**Results for single layers that contain chlorine: band gap and energy above the bulk**

Below are calculated values of the band gap and energy above the bulk for 11 single layers that contain chlorine. The method is PBE+D3(BJ), and the program is Quantum ESPRESSO.

```
crystal      band gap (eV)  energy above the bulk (J/m²)
Mg2Br3Cl             4.920                          0.20
ZnCdCl4              4.099                          0.20
Cd3HgBr3Cl5          2.661                          0.20
GaTeCl               2.301                          0.26
Ga4N3Cl3             2.057                          0.24
Ag4I2BrCl            1.886                          0.34
BiTeCl               1.861                          0.31
CuTe2Cl              0.822                          0.44
CuBrCl               0.000                          0.28
InBiPCl              0.000                          0.57
Cd2PCl               0.000                          0.30
```

Most crystals with a higher energy above the bulk have a smaller band gap. The rule is not strict. Ag4I2BrCl and CuBrCl go against this tendency. The energy above the bulk of Ag4I2BrCl is higher, 0.34 J/m² against 0.28 J/m². Yet its band gap is larger, 1.886 eV against 0.000 eV.